Calculated band gap, ionisation energy and electron affinity for films that contain cadmium

Each row below is one of 13 films that contain cadmium, with its band gap, ionisation energy and electron affinity as calculated by GPAW using HSE06@PBE. We started from structures that had been relaxed with PBEsol.

| crystal | crystal structure | film | band gap (eV) | ionisation energy (eV) | electron affinity (eV) |
|---|---|---|---|---|---|
| CdPbS2(11-20) | R-3m | 6.0 Å | 1.14 | 5.048 | 3.90 |
| Cd4SbPCl2(11-20) | – | 9 Å, Sb at the surface | 1.46 | 5.433 | 3.97 |
| Cd5Te2S3(110) | – | 10 Å, Te at the surface | 1.63 | 5.363 | 3.73 |
| CdPbSeS(11-20) | R3m | 6.0 Å | 2.10 | 5.434 | 3.33 |
| CdHgS2(11-20) | R3m | 6.2 Å | 2.16 | 6.298 | 4.14 |
| MgCd2Se3(100) | I-4m2 | 10.7 Å | 2.46 | 6.399 | 3.94 |
| Cd2PbS3(100) | Imm2 | 8.4 Å | 2.54 | 5.548 | 3.01 |
| Mg4CdO5(10-10) | – | 14 Å, Cd at the surface | 2.89 | 6.637 | 3.75 |
| MgCd2O3(11-20) | P3m1 | 3.4 Å | 3.13 | 6.826 | 3.70 |
| Zn2Cd2SeS3(11-20) | – | 8 Å, Se at the surface | 3.13 | 6.731 | 3.60 |
| Li2CdSiO4(100) | C2/m | 14.4 Å | 3.17 | 3.971 | 0.80 |
| CdSO4(100) | Pmn2_1 | 9.8 Å | 4.86 | 9.011 | 4.15 |
| Na2CdCl4(010) | Pbam | 11.8 Å | 5.23 | 8.011 | 2.78 |

Of all entries, CdPbS2(11-20) has the smallest band gap and Na2CdCl4(010) the largest, at 1.14 eV and 5.23 eV respectively. Looking at band gap and ionisation energy side by side, most crystals with a larger band gap also show a higher ionisation energy. One exception is Li2CdSiO4(100). Its band gap is larger than that of CdHgS2(11-20) (3.17 eV against 2.16 eV), yet its ionisation energy is lower (3.971 eV against 6.298 eV). Although Zn2Cd2SeS3(11-20) and Li2CdSiO4(100) match closely in band gap, at 3.13 eV and 3.17 eV, they differ clearly in ionisation energy, at 6.731 eV and 3.971 eV. Averaged over the 3 crystals that contain lead, the band gap is 1.93 eV. For the remaining crystals it is 3.01 eV.